Below you will find 8 films that contain carbon. Their density of states near the Fermi level, surface energy and work function were calculated with PBE, and GPAW 26.7.0 was the program used.

\begin{tabular}{lrrrrr}
\hline
crystal & crystal structure & film & DOS within 0.2 eV of the Fermi level (states/eV per atom) & surface energy (J/m²) & work function (eV) \\
\hline
LiC6(10-10) & P6/mmm & 7.5 Å & 0.305 & 3.82 & 5.27 \\
WMoC2(100) & Imm2 & 5.8 Å & 0.585 & 3.54 & 4.44 \\
NbW3C4(100) & Imm2 & 4.4 Å & 0.770 & 3.41 & 4.33 \\
MoC(11-20) & WC type & 8.7 Å & 0.470 & 3.35 & 4.24 \\
Ta2SeC(11-20) & P-6m2 & 4.8 Å & 0.621 & 1.71 & 3.96 \\
Nb2CN(11-20) & P3m1 & 5.0 Å & 0.379 & 1.32 & 3.90 \\
Ta5WC6(010) & Cmmm & 13.4 Å & 0.391 & 1.45 & 3.78 \\
Hf5CN4(001) & I4/m & 6.8 Å & 0.296 & 1.51 & 2.42 \\
\hline
\end{tabular}

The highest surface energy belongs to LiC6(10-10), at 3.82 J/m². At the other end sits Nb2CN(11-20), whose surface energy of 1.32 J/m² is the lowest in the table. As a general pattern, the surface energy tends to be higher where the work function is larger. Some crystals may not follow it. Not every pair follows it. Compare Nb2CN(11-20) and Hf5CN4(001): the work function of Nb2CN(11-20) is 3.90 eV, that of Hf5CN4(001) is 2.42 eV, but for the surface energy we find 1.32 J/m² for Nb2CN(11-20) and 1.51 J/m² for Hf5CN4(001), so the surface energy of Nb2CN(11-20) is lower.